### Effective electron mass and effective hole mass for a set of crystals of space group P3m1

For 8 crystals of space group P3m1 I computed the effective electron mass and effective hole mass with revPBE in FLEUR MaX-R8.1, and the results are collected in the table below. Before these calculations, all structures had been relaxed with PBEsol. Unlike the other columns, the mean atomic mass is simply worked out from the formula.

```
crystal   electron mass (mₑ)  hole mass (mₑ)  mean atomic mass (u)
AlB2PN2                 0.41           0.376                  17.9
TiSiC2                  0.26           0.344                  25.0
NaLi5Sb2                0.32           0.440                  37.7
GaInN2                  0.06           0.183                  53.1
BeCdSeS                 0.18           0.404                  58.1
Zn2TeS                  0.15           0.267                  72.6
In6AsP5                 0.04           0.131                  76.6
ZnCdTe2                 0.09           0.239                 108.2
```

On the whole, a larger effective electron mass goes along with a larger effective hole mass in this set. The trend breaks for AlB2PN2 relative to NaLi5Sb2, where a larger effective electron mass (0.41 mₑ rather than 0.32 mₑ) comes with an effective hole mass that is smaller, namely 0.376 mₑ rather than 0.440 mₑ. The effective hole mass is largest for NaLi5Sb2, at 0.440 mₑ, and smallest for In6AsP5, at 0.131 mₑ.